# Computed mean nearest-neighbour distance and degree of spin polarisation near the Fermi level of crystals of space group I4/mmm

Here we turn to 11 crystals of space group I4/mmm. Their mean nearest-neighbour distance and degree of spin polarisation near the Fermi level, as listed in the table, come from calculations with PBE performed in VASP.

<table>
<tr><th>crystal</th><th>mean nearest-neighbour distance (Å)</th><th>degree of spin polarisation (%)</th></tr>
<tr><td>SrMnSn2</td><td>2.99</td><td>16</td></tr>
<tr><td>TiAu3</td><td>2.86</td><td>8</td></tr>
<tr><td>FeRh2Sb</td><td>2.74</td><td>50</td></tr>
<tr><td>YCo2Pb2</td><td>2.72</td><td>1</td></tr>
<tr><td>TiAl2Rh</td><td>2.68</td><td>79</td></tr>
<tr><td>Ni3Pt2</td><td>2.53</td><td>61</td></tr>
<tr><td>Al2Co2Pt</td><td>2.51</td><td>60</td></tr>
<tr><td>FeCo2</td><td>2.46</td><td>55</td></tr>
<tr><td>Mn2FeCo2</td><td>2.42</td><td>11</td></tr>
<tr><td>ZrHf2Cr2N5</td><td>2.09</td><td>21</td></tr>
<tr><td>Ni2CuO3</td><td>2.06</td><td>34</td></tr>
</table>

Ordering the crystals by degree of spin polarisation near the Fermi level does not bring any clear order into their values of mean nearest-neighbour distance. The mean nearest-neighbour distance ranges from 2.06 Å for Ni2CuO3 to 2.99 Å for SrMnSn2.